# Table of Fermi velocity, heat capacity at 300 K and bulk modulus for elemental crystals

We calculated the Fermi velocity, heat capacity at 300 K and bulk modulus of 8 elemental crystals with PBEsol. The calculations were run in Quantum ESPRESSO, and the results are collected in the table below.

| crystal | structure | mean Fermi velocity (×10⁵ m/s) | isobaric heat capacity at 300 K (J/(K·mol of atoms)) | bulk modulus (GPa) |
|---|---|---|---|---|
| Rh | fcc | 6.20 | 24.69 | 298 |
| Zr | fcc | 5.08 | 25.46 | 96 |
| Na | hcp | 10.61 | 26.24 | 8 |
| Si | I4_1/amd | 12.52 | 22.92 | 116 |
| Sr | hcp | 2.45 | 26.15 | 12 |
| Au | fcc | 13.42 | 25.69 | 178 |
| Ti | fcc | 3.56 | 25.04 | 114 |
| Hf | fcc | 4.77 | 25.76 | 108 |

The heat capacity at 300 K and the bulk modulus tend to run in opposite directions here. Where the heat capacity at 300 K is higher, the bulk modulus is mostly lower. One exception is Au. Its heat capacity at 300 K is higher than that of Ti (25.69 J/(K·mol of atoms) against 25.04 J/(K·mol of atoms)), yet its bulk modulus is higher (178 GPa against 114 GPa). Among these crystals the bulk modulus is highest for Rh and lowest for Na, with values of 298 GPa and 8 GPa.